Results for films that contain titanium: density of states near the Fermi level and work function

In the table that follows, 8 films that contain titanium are listed together with their density of states near the Fermi level and work function. These values were not measured but calculated, with r2SCAN in GPAW. All structures used here had first been relaxed with PBE.

| crystal | crystal structure | film | DOS within 0.2 eV of the Fermi level (states/eV per atom) | work function (eV) |
|---|---|---|---|---|
| TiAl(110) | P4/mmm | 6.0 Å | 1.148 | 4.1 |
| TiCoSi(100) | Pnma | 6.1 Å | 0.850 | 4.7 |
| TiSi(010) | – | 8 Å, Ti at the surface | 0.763 | 3.6 |
| TiGa3(100) | I4/mmm | 5.7 Å | 0.735 | 4.4 |
| HfTiSi2(010) | P2_1/m | 3.7 Å | 0.585 | 4.2 |
| ZrTiSi2(010) | P2_1/m | 7.4 Å | 0.526 | 3.8 |
| TiH2(101) | – | 8 Å, H at the surface | 0.487 | 4.0 |
| TiGe2(010) | Fddd | 10.8 Å | 0.466 | 4.6 |

The values of the work function spanned the range between TiSi(010), with 3.6 eV, and TiCoSi(100), with 4.7 eV. Between the density of states near the Fermi level and the work function, no clear relation could be made out for these crystals.